The table below lists the effective electron mass and transverse speed of sound of 10 crystals that contain aluminium, all calculated with HSE06 in VASP.

| crystal | electron mass (mₑ) | transverse speed of sound (km/s) |
|---|---|---|
| LaAlO3 (R-3c) | 0.611 | 3.928 |
| NbAlPb2O6 (Fm-3m) | 0.576 | 3.358 |
| MgZrAlIr (F-43m) | 1.138 | 2.892 |
| AlAgS2 (P3m1) | 0.216 | 2.769 |
| AlCuTe2 (I-42d) | 0.142 | 2.232 |
| AlCd2AgS4 (I-42m) | 0.208 | 2.164 |
| Mg2AlAgSe4 (I-42m) | 0.188 | 2.125 |
| AlAgTe2 (I-42d) | 0.140 | 1.849 |
| AlAgTe2 (P-4m2) | 0.147 | 1.825 |
| AlCd2AgTe4 (I-42m) | 0.120 | 1.712 |

The transverse speed of sound spans from 1.712 km/s for AlCd2AgTe4 up to 3.928 km/s for LaAlO3. On the whole, a larger effective electron mass goes with a higher transverse speed of sound in this table.

An exception to the tendency is found in Mg2AlAgSe4 and AlCuTe2, where the effective electron mass is larger for Mg2AlAgSe4 (0.188 mₑ versus 0.142 mₑ) while the transverse speed of sound of Mg2AlAgSe4 is lower (2.125 km/s versus 2.232 km/s). The 6 crystals that contain silver have a mean transverse speed of sound of 2.074 km/s, the others one of 3.103 km/s.